Density of states near the Fermi level and lattice parameter a computed for a set of crystals of the CsCl type that contain titanium

Below are calculated density of states near the Fermi level and lattice parameter a for 10 crystals of the CsCl type that contain titanium. The method throughout is PBEsol, and the code is the unnamed code.

| crystal | DOS within 0.2 eV of the Fermi level (states/eV per atom) | a (Å) |
|---|---|---|
| MgTi | 0.83 | 3.32 |
| TiAu | 1.42 | 3.22 |
| TiNb | 1.91 | 3.22 |
| TiNi | 1.37 | 2.97 |
| TiPt | 1.34 | 3.14 |
| TiOs | 0.21 | 3.06 |
| TiGa | 1.36 | 3.13 |
| TiMo | 1.68 | 3.13 |
| TiAl | 1.16 | 3.16 |
| TiRu | 0.27 | 3.05 |

Of all the entries, TiNb has the highest density of states near the Fermi level, at 1.91 states/eV per atom, and TiOs has the lowest, at 0.21 states/eV per atom. We see no clear connection between the density of states near the Fermi level and the lattice parameter a in these crystals.